# Results for crystals of space group C2/m: volume per atom and density

We calculated volume per atom and density for 8 crystals of space group C2/m. The method was PET-OMAD-S and the program was UPET. The results are collected in the table below. The mean atomic mass is not a calculated result. It follows directly from the formula of each crystal.

```
crystal   volume per atom (Å³)  mean atomic mass (u)  density (g/cm³)
CdSn2O3                 17.618                    66             6.25
Si2Ge                   20.805                    43             3.43
Zr2Cu                   18.753                    82             7.26
SiGe4                   22.124                    64             4.78
Al5In2                  19.279                    52             4.49
Ta2NbWO8                11.498                    64             9.23
HfTaN2                  11.192                    97            14.37
MgZn4O5                  9.644                    37             6.30
```

For the volume per atom, the two ends of the range are SiGe4 and MgZn4O5. SiGe4 sits at the top with 22.124 Å³, and MgZn4O5 sits at the bottom with 9.644 Å³. On the whole, a larger volume per atom goes with a lower density in this table. A few crystals may not follow this.

Not every pair fits. Compare Ta2NbWO8 (volume per atom 11.498 Å³, density 9.23 g/cm³) with MgZn4O5 (volume per atom 9.644 Å³, density 6.30 g/cm³). The volume per atom is larger for Ta2NbWO8, and yet the density is higher. At first sight it is odd that Ta2NbWO8 is denser than MgZn4O5, since it has the larger volume per atom. The mean atomic mass explains it. It is 64 u for Ta2NbWO8 and 37 u for MgZn4O5. Because density is mass over volume, this difference outweighs the larger volume. Averaged over the 3 crystals that contain oxygen, the volume per atom is 12.920 Å³. Averaged over all other crystals, it is 18.431 Å³.